Log entry, crystals that contain oxygen: volume per atom, density and degree of spin polarisation near the Fermi level

For this entry we calculated the volume per atom, density and degree of spin polarisation near the Fermi level of 8 crystals that contain oxygen, using PBE as implemented in VASP 6.6.1. Keep in mind that the mean atomic mass is fixed by the formula and is not an output of the calculations.

\begin{tabular}{lrrrrr}
\hline
crystal & structure & volume per atom (Å³) & density (g/cm³) & mean atomic mass (u) & degree of spin polarisation (\%) \\
\hline
EuBi2ClO4 & P4/mmm & 17.67 & 7.865 & 84 & 100.0 \\
Li2VGaO4 & P2/m & 9.19 & 4.486 & 25 & 100.0 \\
Sm2TiAlO6 & P4/mmm & 11.44 & 6.847 & 47 & 98.9 \\
ZrRuPb2O6 & I4/m & 13.49 & 8.648 & 70 & 96.8 \\
Ce2CoO4 & I4/mmm & 12.76 & 7.494 & 58 & 79.5 \\
Fe2TeO & P2\_1/m & 17.49 & 6.060 & 64 & 72.8 \\
TiNbO4 & Imm2 & 18.47 & 3.069 & 34 & 54.6 \\
LaCrSbO & P4/nmm & 20.92 & 6.521 & 82 & 29.3 \\
\hline
\end{tabular}

Crystals with a larger volume per atom tend to have a lower degree of spin polarisation near the Fermi level, though this is a tendency and not a strict rule. For EuBi2ClO4 and Ce2CoO4 the rule breaks down. The volume per atom is 17.67 Å³ for EuBi2ClO4 and 12.76 Å³ for Ce2CoO4, while the degree of spin polarisation near the Fermi level is 100.0 % for EuBi2ClO4 and 79.5 % for Ce2CoO4, so the degree of spin polarisation near the Fermi level of EuBi2ClO4 is higher.